Calculated values: formation energy, band gap and effective electron mass of crystals that contain oxygen

For 14 crystals that contain oxygen I calculated formation energy, band gap and effective electron mass with PBE. The runs were done in VASP, and the results are in the table. Mean atomic mass is fixed by composition and is listed for reference, not as a result.

```
crystal             formation energy (eV/atom)  band gap (eV)  electron mass (mₑ)  mean atomic mass (u)
TaAlO4 (Pbcn)                            -2.93            3.3                0.91                  45.3
AuAsO2 (R-3m)                            -0.45            0.3                0.42                  76.0
CoNiC2O6 (R-3)                           -1.14            0.5                3.13                  23.8
Ba2ZnB6O12 (R-3)                         -2.51            4.7                0.54                  28.4
Ba4Zr5SnO15 (Cmmm)                       -3.10            3.1                0.88                  54.6
Ba3ZrHf2O9 (Cmmm)                        -3.35            3.4                0.50                  66.9
Ti2InAgO6 (I-42m)                        -2.08            1.0                0.38                  41.4
Ti2SnPb3O9 (P-3m1)                       -1.99            2.3                0.89                  65.3
SrSc2ZrO6 (R32)                          -3.23            3.1                0.70                  36.5
K2TaAsO6 (Fm-3m)                         -1.95            1.7                0.35                  43.0
KAuO5 (Ibam)                             -0.21            1.8                1.38                  45.2
Ca3ZrSn2O9 (Cmmm)                        -2.45            2.4                0.30                  39.5
Sr2InAgO4 (P4/mmm)                       -1.79            1.1                0.30                  57.7
BaSnO2 (R3m)                             -1.81            1.8                1.11                  72.0
```

Band gap ranges from 0.3 eV for AuAsO2 to 4.7 eV for Ba2ZnB6O12. As band gap goes up, formation energy mostly goes down: entries with a larger band gap usually show a lower formation energy. KAuO5 goes against this: its band gap is larger than that of Ti2InAgO6 (1.8 eV against 1.0 eV), yet its formation energy is higher (-0.21 eV/atom against -2.08 eV/atom). Splitting the table, the 4 crystals that contain barium average 3.2 eV in band gap, against 1.8 eV for all others.

As a rule, band gaps calculated with PBE come out smaller than measured.